We calculate the minimum direct gaps of 11 crystals that contain selenium with revTPSS, running VASP, and collect the results in this table. The crystal structures come from an earlier relaxation with PBE. The formula alone fixes the mean atomic mass, so this column is not a calculated result.

```
crystal               minimum direct gap (eV)  mean atomic mass (u)
Pb7Se5S2 (Immm)                         0.456                   136
Pb3TeSeS (Cm)                           0.600                   143
Cd5Te3Se2 (Cm)                          0.607                   110
Zn7Te5Se2 (R3m)                         0.710                    90
Pb2TeSe (P-4m2)                         0.966                   155
CaSnSe2 (R-3m)                          1.041                    79
Zn2TeSe (P-4m2)                         1.045                    84
ZnCdSeS (I2_12_12_1)                    1.200                    72
Pb6Se5S (Cm)                            1.317                   139
Mg2TeSe (P-6m2)                         1.581                    64
Mg3ZnSe3S (R3m)                         2.401                    51
```

Pb7Se5S2 shows the smallest minimum direct gap (0.456 eV), while Mg3ZnSe3S shows the largest (2.401 eV). The data show a tendency for the mean atomic mass to fall as the minimum direct gap rises, so crystals with a larger minimum direct gap mostly show a lower mean atomic mass. Pb2TeSe and Pb7Se5S2 run against this tendency: Pb2TeSe has the larger minimum direct gap (0.966 eV against 0.456 eV), yet its mean atomic mass is higher (155 u against 136 u).